### Table of minimum direct gaps for crystals that contain cadmium

For 13 crystals that contain cadmium, the table gives the minimum direct gaps as calculated with PBE in ABINIT. Before these calculations, the crystal structures had been relaxed with PBEsol. Unlike the other columns, the mean atomic mass is taken from the formula.

| crystal | structure | minimum direct gap (eV) | mean atomic mass (u) |
|---|---|---|---|
| KCdF3 | cubic perovskite | 4.8 | 41.7 |
| Zn3CdS4 | P3m1 | 1.6 | 54.6 |
| CdZnS2 | R3m | 1.4 | 60.5 |
| ZnCdTe2 | P-4m2 | 0.9 | 108.2 |
| ZnCdSe2 | P3m1 | 0.8 | 83.9 |
| CdZnS2 | P3m1 | 1.4 | 60.5 |
| CaCd2P2 | P-3m1 | 1.0 | 65.4 |
| Mg2Cd2HgS5 | R3m | 1.0 | 63.4 |
| RbCdF3 | cubic perovskite | 4.7 | 51.0 |
| CdCO3 | R-3c | 3.9 | 34.5 |
| CsCdF3 | cubic perovskite | 4.5 | 60.5 |
| SrCd2As2 | P-3m1 | 0.3 | 92.5 |
| CaCd2As2 | P-3m1 | 0.3 | 82.9 |

Crystals with a larger minimum direct gap mostly have a lower mean atomic mass. Not all crystals follow this. ZnCdTe2 has a larger minimum direct gap than CaCd2As2 (0.9 eV against 0.3 eV) but a higher mean atomic mass (108.2 u against 82.9 u). Down the group, the minimum direct gap falls step by step: KCdF3 4.8 eV, RbCdF3 4.7 eV, CsCdF3 4.5 eV.